**Computed change in volume per atom and distance to the site's neighbours for a set of point defects in crystals that contain zinc**

The following table reports calculated change in volume per atom and distance to the site's neighbours for 8 point defects in crystals that contain zinc, obtained with PBE in Quantum ESPRESSO 7.5.

```json
[
  {"crystal": "ZnCd2TeSeS", "crystal structure": "Pmm2", "defect": "Sb-doped, cell of 24 atoms", "change in volume (%)": 2.80, "mean distance to neighbours (Å)": 2.720},
  {"crystal": "ZnCd5Se5S", "crystal structure": "Cm", "defect": "10% Au", "change in volume (%)": -1.09, "mean distance to neighbours (Å)": 2.605},
  {"crystal": "ZnSiN2", "crystal structure": "Pna2_1", "defect": "25% Ga", "change in volume (%)": 3.56, "mean distance to neighbours (Å)": 1.940},
  {"crystal": "MgZnO2", "crystal structure": "P3m1", "defect": "Cl-doped, cell of 32 atoms", "change in volume (%)": 5.19, "mean distance to neighbours (Å)": 2.388},
  {"crystal": "ZnCu", "crystal structure": "CsCl type", "defect": "Al-doped, cell of 32 atoms", "change in volume (%)": 0.15, "mean distance to neighbours (Å)": 2.557},
  {"crystal": "Zn2SeS", "crystal structure": "Pmn2_1", "defect": "12.5% As", "change in volume (%)": 0.75, "mean distance to neighbours (Å)": 2.412},
  {"crystal": "ZnBeO2", "crystal structure": "P3m1", "defect": "16.7% In", "change in volume (%)": 3.29, "mean distance to neighbours (Å)": 2.191},
  {"crystal": "MgZnGeO4", "crystal structure": "Imma", "defect": "Au-doped, cell of 28 atoms", "change in volume (%)": 3.44, "mean distance to neighbours (Å)": 2.293}
]
```

In general, the change in volume per atom decreases as the distance to the site's neighbours increases, so that a larger distance to the site's neighbours mostly goes with a smaller change in volume per atom. For Sb-doped ZnCd2TeSeS and Al-doped ZnCu the trend is reversed: Sb-doped ZnCd2TeSeS has the larger distance to the site's neighbours of the two (2.720 Å against 2.557 Å), while its change in volume per atom is larger (2.80 % against 0.15 %). A similar inversion also appears for Cl-doped MgZnO2 relative to ZnBeO2 with 16.7% In: its distance to the site's neighbours is larger (2.388 Å against 2.191 Å), while its change in volume per atom of 5.19 % is larger than the value of 3.29 % obtained for ZnBeO2 with 16.7% In. A comparison of Cl-doped MgZnO2 and Zn2SeS with 12.5% As reveals a clear difference in change in volume per atom (5.19 % and 0.75 %) despite nearly equal values of the distance to the site's neighbours (2.388 Å and 2.412 Å). Of all entries, the change in volume per atom is largest for Cl-doped MgZnO2, at 5.19 %, and smallest for ZnCd5Se5S with 10% Au, at -1.09 %.